# Calculated mean nearest-neighbour distance and density of crystals that contain zinc

This table gathers calculated values of mean nearest-neighbour distance and density for 12 crystals that contain zinc. The calculations used CHGNet 0.3.0 and were run in the chgnet package. Unlike the other columns, the mean atomic mass follows from the composition.

| crystal | structure | mean nearest-neighbour distance (Å) | mean atomic mass (u) | density (g/cm³) |
|---|---|---|---|---|
| MgZn2CdO4 | Amm2 | 2.018 | 41.4 | 4.88 |
| Mg2Zn5CdSe8 | R3m | 2.512 | 70.0 | 4.61 |
| TiZnO3 | Imma | 1.958 | 32.2 | 5.12 |
| ZnFe3C | Pm-3m | 2.051 | 49.0 | 7.48 |
| Zn2CdSb2 | P-3m1 | 2.830 | 97.3 | 6.39 |
| EuZn2Ge2 | P4/nmm | 2.679 | 85.6 | 7.09 |
| MgV2ZnO6 | Amm2 | 1.850 | 28.8 | 3.27 |
| MgZn4S5 | R3m | 2.359 | 44.6 | 3.56 |
| ZnGeSn2N4 | I-4 | 1.998 | 53.9 | 6.30 |
| ZnHgSeS | R3m | 2.461 | 94.3 | 6.17 |
| ZnCdHgTe3 | Imm2 | 2.779 | 126.9 | 6.17 |
| ZnAlGaS4 | I-4 | 2.299 | 41.5 | 3.16 |

Among these crystals, Zn2CdSb2 has the largest mean nearest-neighbour distance (2.830 Å) and MgV2ZnO6 the smallest (1.850 Å). As a general tendency, the mean nearest-neighbour distance is larger in crystals whose mean atomic mass is higher. Compare ZnGeSn2N4 and ZnAlGaS4: the mean atomic mass is higher for ZnGeSn2N4 (53.9 u against 41.5 u), while the mean nearest-neighbour distance of ZnGeSn2N4 is smaller (1.998 Å against 2.299 Å).

Whether each of these crystals can actually be made is not settled by such calculations, and some are known only on paper.